Table of minimum optical phonon frequency and Poisson's ratio for crystals that contain arsenic

Here 12 crystals that contain arsenic are compared by their minimum optical phonon frequency and Poisson's ratio, each value calculated with PET-MAD-S 1.6 as implemented in UPET.

```
crystal       structure  min. optical phonon at Γ (cm⁻¹)  Poisson's ratio
Al5InAs6           Pmm2                             53.2            0.262
Hg2AsI              R3m                             14.1            0.370
CdSnAsP      I2_12_12_1                             53.0            0.311
B4Sb2AsP           P3m1                             84.8            0.185
Al4SbAsP2          Pmm2                             74.0            0.257
Hf2AsP         P6_3/mmc                             76.8            0.256
In2SbAs             R3m                             38.7            0.307
Al2BiAs            P3m1                             57.2            0.270
In2AsP               Pm                             42.9            0.306
Al5SbAs3P            Cm                             69.5            0.253
Y2GaIn2As          Amm2                             43.6            0.322
Ga3AgAs2Te2       P-4m2                             32.7            0.298
```

At the top of the range stands B4Sb2AsP, with a minimum optical phonon frequency of 84.8 cm⁻¹. At the bottom stands Hg2AsI, with 14.1 cm⁻¹. Poisson's ratio and minimum optical phonon frequency tend to move in opposite directions here, a higher Poisson's ratio mostly coming with a lower minimum optical phonon frequency. CdSnAsP runs against this trend. Its Poisson's ratio is higher than that of Ga3AgAs2Te2 (0.311 against 0.298), yet its minimum optical phonon frequency is higher (53.0 cm⁻¹ against 32.7 cm⁻¹). If only the 6 crystals that contain phosphorus are taken, the mean minimum optical phonon frequency is 66.8 cm⁻¹. Without them it is 39.9 cm⁻¹.